## Distance to the site's neighbours and change in volume per atom of zirconium-doped crystals that contain oxygen

We run PET-OMat-S calculations in UPET on 17 zirconium-doped crystals that contain oxygen and collect their distance to the site's neighbours and change in volume per atom in the table below.

```
crystal   crystal structure                      defect  mean distance to neighbours (Å)  change in volume (%)
Ta2O5                  Pbam  Zr-doped, cell of 28 atoms                            2.036                  4.77
TiNbO4                 Pmma  Zr-doped, cell of 24 atoms                            2.037                  3.01
LaYO3                  P3m1  Zr-doped, cell of 30 atoms                            2.067                 -1.22
Sr2TiO4              I4/mmm  Zr-doped, cell of 35 atoms                            2.077                  2.56
Ca2Nb2O7              Fd-3m  Zr-doped, cell of 44 atoms                            2.086                  0.80
LiTaO3                  R3c  Zr-doped, cell of 40 atoms                            2.090                  1.69
MgTaNbO6            P-42_1m  Zr-doped, cell of 36 atoms                            2.097                  1.08
MgHfTiO5               C2/m  Zr-doped, cell of 48 atoms                            2.104                  0.19
LaTaO4               P2_1/c  Zr-doped, cell of 24 atoms                            2.105                  1.30
Nb2O5                  C2/m  Zr-doped, cell of 28 atoms                            2.107                  0.63
SrHfO3                 Pnma  Zr-doped, cell of 40 atoms                            2.109                  0.26
ScTaO4                 P2/c  Zr-doped, cell of 24 atoms                            2.120                  1.06
GaIn3O6                  R3  Zr-doped, cell of 40 atoms                            2.145                  0.38
ScNbO4               Pmc2_1  Zr-doped, cell of 24 atoms                            2.176                  1.30
Y2TaNbO8                 C2  Zr-doped, cell of 24 atoms                            2.256                 -2.81
BiVO4                I4_1/a  Zr-doped, cell of 24 atoms                            2.269                 -4.33
LaYTa2O8                 C2  Zr-doped, cell of 48 atoms                            2.284                 -1.43
```

The change in volume per atom runs from -4.33 % for Zr-doped BiVO4 up to 4.77 % for Zr-doped Ta2O5. If we compare any two crystals, the one with the larger distance to the site's neighbours most often has the smaller change in volume per atom. Zr-doped ScNbO4 breaks this: its distance to the site's neighbours is 2.176 Å against 2.067 Å for Zr-doped LaYO3, so it has the larger distance to the site's neighbours, yet its change in volume per atom of 1.30 % is larger than the -1.22 % of Zr-doped LaYO3. We get a mean change in volume per atom of -1.82 % for the 3 crystals that contain yttrium and 1.05 % for all the others.